# Results: lattice parameter b and volume per atom for crystals of space group P2/m

For 14 crystals of space group P2/m I calculated the lattice parameter b and volume per atom with PBE+D3(BJ), using GPAW 26.7.0. The results are in the table.

```
crystal      b (Å)  volume per atom (Å³)
VSnS4       3.4461                 19.49
PtSnS4      3.6303                 19.98
Hf3VS8      3.5206                 20.37
Zr3TaS8     3.5377                 20.72
HfTaSe2S2   3.5047                 21.14
PtSnSe2S2   3.7324                 21.53
ZrHf2SnS8   3.6237                 21.97
ScNbSe4     3.5708                 22.14
HfPtSe4     3.7426                 22.40
PtSnSe4     3.8201                 22.41
PtSnTe4     4.1325                 26.78
TaAlTe4     3.6998                 26.88
Zr2HfTiTe8  3.8260                 27.41
Sb4Te3Se3   4.1446                 28.71
```

The volume per atom ranges from 19.49 Å³ for VSnS4 to 28.71 Å³ for Sb4Te3Se3. Sorting by volume per atom roughly sorts by lattice parameter b too, since larger volumes per atom tend to come with larger lattice parameters b. I note HfTaSe2S2 against PtSnS4 as an exception: the volume per atom is 21.14 Å³ vs. 19.98 Å³, so the volume per atom of HfTaSe2S2 is larger, while its lattice parameter b, 3.5047 Å, is smaller than the 3.6303 Å I get for PtSnS4. I split the table: the 4 crystals that contain tellurium average 27.45 Å³ in volume per atom, the remaining ones 21.21 Å³.